### Computed band gap and Poisson's ratio of crystals that contain scandium

The table lists band gap and Poisson's ratio for 11 crystals that contain scandium. I calculated all values with PBE in the unnamed plane-wave code.

| crystal | band gap (eV) | Poisson's ratio |
|---|---|---|
| ScAlP2 (P3m1) | 1.66 | 0.3824 |
| ScHF (half-Heusler) | 0.00 | 0.3484 |
| Sc3GaIn2N6 (R3) | 1.57 | 0.3281 |
| ScPd3 (Cu3Au type) | 0.00 | 0.3141 |
| LuScPt2Bi2 (R3m) | 0.00 | 0.3131 |
| ScZnGaO4 (Imma) | 2.57 | 0.3016 |
| ScBS2O (Cc) | 2.12 | 0.2779 |
| Sc3In2N5 (R-3m) | 1.22 | 0.2529 |
| Sc3GaN4 (Cmmm) | 0.54 | 0.2360 |
| Sc5InN6 (P2/m) | 0.56 | 0.2153 |
| Sc3HfN4 (Pm-3m) | 0.00 | 0.1897 |

There is no obvious link between the Poisson's ratio and the band gap in these data. The Poisson's ratio is highest for ScAlP2, with 0.3824, and lowest for Sc3HfN4, with 0.1897. Averaged over the 5 crystals that contain nitrogen, the Poisson's ratio is 0.2444. For the others it is 0.3229. Measured band gaps are usually larger than those from PBE. Calculations of this kind do not show whether all of these crystals can be made. Some exist only on paper.